The table lists the formation energy and volume per atom of 7 crystals that contain nickel, which I calculated with PBEsol in VASP 6.6.1. I list the mean atomic mass for reference. It comes from the formula, not from the calculations.

```
crystal     structure  formation energy (eV/atom)  mean atomic mass (u)  volume per atom (Å³)
SrTiNi2Bi2        R3m                      -0.395                   112                 21.98
NiRu5           P-3m1                       0.049                    94                 12.92
NiPdGe          P-62m                      -0.377                    79                 13.24
LaNiBN         P4/nmm                      -1.048                    56                 12.64
ZrNi7Si8         Cmmm                      -0.406                    45                 11.92
NiRuSi4        P4/nmm                      -0.416                    45                 13.87
CoNiO3            R-3                      -1.039                    33                  8.58
```

As a tendency, I see a higher mean atomic mass in the crystals whose formation energy is higher. Compared with LaNiBN, ZrNi7Si8 has a higher formation energy (-0.406 eV/atom against -1.048 eV/atom) and still a mean atomic mass that is lower (45 u against 56 u). The highest formation energy I found is that of NiRu5 (0.049 eV/atom). The lowest formation energy is that of LaNiBN (-1.048 eV/atom).